Summary of phonon-limited electron mobility at 300 K, c-axis phonon-limited hole mobility at 300 K, mean nearest-neighbour distance and density in crystals that contain sulfur

The table lists the phonon-limited electron mobility at 300 K, c-axis phonon-limited hole mobility at 300 K, mean nearest-neighbour distance and density of 7 crystals that contain sulfur, calculated with r2SCAN+D3(BJ) in VASP 6.6.1. Mobilities combine HSE06 bands (VASP) with GGA electron–phonon couplings (Quantum ESPRESSO).

```
crystal,structure,electron mobility at 300 K (cm²/(V s)),c-axis phonon-limited hole mobility at 300 K (cm²/(V s)),mean nearest-neighbour distance (Å),density (g/cm³)
ZrSeS,P3m1,31,28.82,2.6043,4.6
ZrHfS4,P-3m1,19,52.74,2.5483,4.9
BeS,P-3m1,112,101.50,2.0808,2.2
GaS,R-3m,77,157.45,2.3286,3.9
GaS,R3m,92,158.12,2.3257,3.9
InS,R3m,593,181.05,2.5207,4.6
In2SeS,R3m,720,212.42,2.5829,5.1
```

The highest c-axis phonon-limited hole mobility at 300 K in the table belongs to In2SeS (212.42 cm²/(V s)), the lowest to ZrSeS (28.82 cm²/(V s)). Looking across the table, phonon-limited electron mobility at 300 K and c-axis phonon-limited hole mobility at 300 K mostly move together, a higher phonon-limited electron mobility at 300 K usually meaning a higher c-axis phonon-limited hole mobility at 300 K. Despite a phonon-limited electron mobility at 300 K of 31 cm²/(V s), higher than the 19 cm²/(V s) of ZrHfS4, ZrSeS has a c-axis phonon-limited hole mobility at 300 K of 28.82 cm²/(V s), which is lower than the 52.74 cm²/(V s) of ZrHfS4.